Computed change in volume per atom, maximum atomic spin moment and gap between filled and empty levels for point defects in crystals that contain oxygen

The table that follows reports the change in volume per atom, maximum atomic spin moment and gap between filled and empty levels of 9 point defects in crystals that contain oxygen, each calculated with r2SCAN+D3(BJ)-ATM in the unnamed plane-wave code.

```
crystal    crystal structure                      defect  change in volume (%)  max. spin moment of an atom (μB)  gap between filled and empty levels (eV)
Ba2LaRuO6                P-1   F-doped, cell of 40 atoms                  0.38                              1.72                                     0.000
SrTiO3                I4/mcm  Mo-doped, cell of 40 atoms                  0.83                              0.93                                     0.000
CaO                rock salt  Ge-doped, cell of 54 atoms                  3.46                              0.85                                     0.000
YTaO4                   C2/c                    12.5% Mo                 -0.05                              0.55                                     0.852
SnO2                  rutile                     6.25% P                  6.06                              0.52                                     0.751
Ba3MoO6                 C2/m   P-doped, cell of 30 atoms                  4.34                              0.51                                     1.105
InGaZnO4                 R3m   N-doped, cell of 28 atoms                  0.43                              0.49                                     0.000
Ta2O5                   Pmmn                       5% As                  4.47                              0.45                                     1.014
Y2O3                    Ia-3   H-doped, cell of 40 atoms                  0.23                              0.06                                     0.952
```

As a rule, though not without exceptions, a larger maximum atomic spin moment goes along with a smaller gap between filled and empty levels in this set. The trend does not hold for YTaO4 with 12.5% Mo and N-doped InGaZnO4. Although the maximum atomic spin moment of YTaO4 with 12.5% Mo, 0.55 μB, is larger than that of N-doped InGaZnO4, 0.49 μB, its gap between filled and empty levels is larger, at 0.852 eV against 0.000 eV.